**Computed maximum atomic spin moment and degree of spin polarisation near the Fermi level, crystals of space group P-3m1**

The table lists the maximum atomic spin moment and degree of spin polarisation near the Fermi level of 10 crystals of space group P-3m1, calculated with WC in FLEUR MaX-R8.1. The structures had been relaxed beforehand with a different method, PBEsol.

```
crystal   max. spin moment of an atom (μB)  degree of spin polarisation (%)
Pr2SO2                               1.899                              100
Pr2SeO2                              1.908                              100
EuZn2Sb2                             6.754                               90
Fe3Co2Ni                             2.714                               76
Fe3Co2Pd                             2.794                               74
Co3Pt2                               1.865                               37
SrMn2P2                              1.749                               15
CaMn2P2                              1.662                               14
NiRh2                                0.359                               12
BaMn2P2                              1.774                                7
```

Across CaMn2P2 14 %, SrMn2P2 15 %, BaMn2P2 7 %, where one element moves down its group, the degree of spin polarisation near the Fermi level shows no steady trend. As a tendency, the maximum atomic spin moment is larger where the degree of spin polarisation near the Fermi level is higher.

Pr2SO2 and Fe3Co2Pd go against it. Although the degree of spin polarisation near the Fermi level of Pr2SO2 (100 %) is higher than that of Fe3Co2Pd (74 %), its maximum atomic spin moment (1.899 μB) is smaller than the 2.794 μB of Fe3Co2Pd. Likewise, CaMn2P2 has a higher degree of spin polarisation near the Fermi level than BaMn2P2, 14 % compared with 7 %, and still its maximum atomic spin moment is smaller, 1.662 μB compared with 1.774 μB. For the 3 crystals that contain phosphorus, the mean degree of spin polarisation near the Fermi level is 12 %. For the rest it is 70 %.